The minimum direct gaps of 8 crystals that contain tellurium appear in the table that follows. They come from calculations with PBEsol+D3(BJ), carried out in SIESTA 5.4.2. Before these calculations were made, each structure was relaxed using PBEsol. The mean atomic mass is simply worked out from the formula, and so stands apart from the calculated values.

<table>
<tr><th>crystal</th><th>structure</th><th>minimum direct gap (eV)</th><th>mean atomic mass (u)</th></tr>
<tr><td>ZnCdTeSe</td><td>P3m1</td><td>0.256</td><td>96.1</td></tr>
<tr><td>Zn2Cd2Te2SeS</td><td>Amm2</td><td>0.630</td><td>90.2</td></tr>
<tr><td>GaAgTe2</td><td>I-42d</td><td>0.379</td><td>108.2</td></tr>
<tr><td>MgZnCd3Te5</td><td>R3m</td><td>0.995</td><td>106.5</td></tr>
<tr><td>ZnCdTe2</td><td>R3m</td><td>0.903</td><td>108.2</td></tr>
<tr><td>NaInTe2</td><td>I4/mcm</td><td>0.677</td><td>98.3</td></tr>
<tr><td>NaGaTe2</td><td>I-42d</td><td>1.494</td><td>87.0</td></tr>
<tr><td>GaCuTe2</td><td>I-42d</td><td>0.473</td><td>97.1</td></tr>
</table>

Knowing the minimum direct gap of a crystal in this table tells us little about its mean atomic mass.